# Table of change in volume per atom, distance to the site's neighbours and substitution energy for vanadium-doped crystals

This data set lists the change in volume per atom, distance to the site's neighbours and substitution energy of 12 vanadium-doped crystals. All values were calculated with MACE-MPA-0 in MACE 0.3.16.

<table>
<tr><th>crystal</th><th>crystal structure</th><th>defect</th><th>change in volume (%)</th><th>mean distance to neighbours (Å)</th><th>substitution energy (eV)</th></tr>
<tr><td>HgTe</td><td>P3_221</td><td>V-doped, cell of 24 atoms</td><td>−2.846</td><td>2.745</td><td>0.423</td></tr>
<tr><td>ScN</td><td>rock salt</td><td>V-doped, cell of 32 atoms</td><td>−2.151</td><td>2.160</td><td>2.024</td></tr>
<tr><td>HfTiN2</td><td>P4/mmm</td><td>V-doped, cell of 32 atoms</td><td>−1.606</td><td>2.171</td><td>1.330</td></tr>
<tr><td>TaNbC2</td><td>C2/m</td><td>V-doped, cell of 32 atoms</td><td>−1.102</td><td>2.198</td><td>0.185</td></tr>
<tr><td>NbAl3</td><td>I4/mmm</td><td>V-doped, cell of 36 atoms</td><td>−0.778</td><td>2.773</td><td>0.817</td></tr>
<tr><td>HfW2</td><td>cubic Laves</td><td>V-doped, cell of 24 atoms</td><td>−0.640</td><td>2.657</td><td>0.133</td></tr>
<tr><td>TiMoN2</td><td>P3m1</td><td>V-doped, cell of 32 atoms</td><td>−0.578</td><td>2.161</td><td>−0.839</td></tr>
<tr><td>TiAl3Mo3</td><td>R3</td><td>V-doped, cell of 35 atoms</td><td>−0.541</td><td>2.720</td><td>0.142</td></tr>
<tr><td>Hf2Nb3WN6</td><td>P3m1</td><td>V-doped, cell of 48 atoms</td><td>−0.520</td><td>2.166</td><td>−1.764</td></tr>
<tr><td>WSBr</td><td>F-43m</td><td>V-doped, cell of 24 atoms</td><td>−0.015</td><td>2.356</td><td>−1.510</td></tr>
<tr><td>Co</td><td>fcc</td><td>V-doped, cell of 27 atoms</td><td>0.350</td><td>2.501</td><td>−0.158</td></tr>
<tr><td>MgMnS3</td><td>R-3</td><td>V-doped, cell of 30 atoms</td><td>0.610</td><td>2.379</td><td>−0.704</td></tr>
</table>

At 0.610 %, the change in volume per atom of V-doped MgMnS3 is the largest in the table, whereas that of V-doped HgTe, at −2.846 %, is the smallest. In most cases, the entries with a higher substitution energy are those with a smaller change in volume per atom. V-doped MgMnS3 and V-doped Hf2Nb3WN6 go against this tendency. The substitution energy of V-doped MgMnS3 is higher (−0.704 eV compared with −1.764 eV), but its change in volume per atom, at 0.610 %, is larger than the −0.520 % of V-doped Hf2Nb3WN6.